The following table covers 8 crystals that contain gold and gives their c-axis product of resistivity and mean free path and basal-plane Drude plasma energy as calculated with PBEsol in the unnamed code.

| crystal | structure | c-axis product of resistivity and mean free path (×10⁻¹⁶ Ω m²) | basal-plane Drude plasma energy (eV) |
|---|---|---|---|
| Au2Sn | I4/mmm | 16.747 | 7.84 |
| InAu2 | I4/mmm | 10.292 | 8.33 |
| AuPd | P4/mmm | 8.518 | 6.65 |
| TaAu | P4/mmm | 14.263 | 7.59 |
| AuPd | R-3m | 12.553 | 6.23 |
| AuRh | P4/nmm | 13.603 | 5.01 |
| AgAu2 | I4/mmm | 8.486 | 8.21 |
| Au2Pd | I4/mmm | 9.284 | 6.42 |

The table shows no clear relation between the basal-plane Drude plasma energy and the c-axis product of resistivity and mean free path. The c-axis product of resistivity and mean free path ranges from 8.486 ×10⁻¹⁶ Ω m² for AgAu2 up to 16.747 ×10⁻¹⁶ Ω m² for Au2Sn. The 3 crystals that contain palladium have a mean c-axis product of resistivity and mean free path of 10.118 ×10⁻¹⁶ Ω m², the others 12.678 ×10⁻¹⁶ Ω m².